### Table of ionisation energy and electron affinity for sheets that contain selenium

Below are the ionisation energy and electron affinity of 7 sheets that contain selenium. All values come from PBE calculations run in CP2K. Before these calculations, all structures had been relaxed with r2SCAN+D3(BJ).

| crystal | form | ionisation energy (eV) | electron affinity (eV) |
|---|---|---|---|
| WMoSe2S2 | 2 layers | 5.19 | 3.89 |
| W2TeSe3 | 2 layers | 5.05 | 3.84 |
| Hf3Se5S | 2 layers | 5.84 | 5.07 |
| HfSeS | single layer | 6.08 | 5.14 |
| Hf3SnSe2S6 | single layer | 6.33 | 6.31 |
| Zr2HfSe6 | 2 layers | 5.70 | 5.18 |
| WSeS | 3 layers | 4.98 | 3.79 |

The largest electron affinity in the table belongs to Hf3SnSe2S6, at 6.31 eV, and the smallest to WSeS, at 3.79 eV. Crystals with a higher ionisation energy mostly have a larger electron affinity as well.

The tendency does not hold for Hf3Se5S and Zr2HfSe6. Although the ionisation energy of Hf3Se5S, 5.84 eV, is higher than that of Zr2HfSe6, 5.70 eV, its electron affinity of 5.07 eV is smaller than the 5.18 eV of Zr2HfSe6. Splitting the table gives a mean electron affinity of 3.84 eV for the 3 crystals that contain tungsten and 5.42 eV for all others.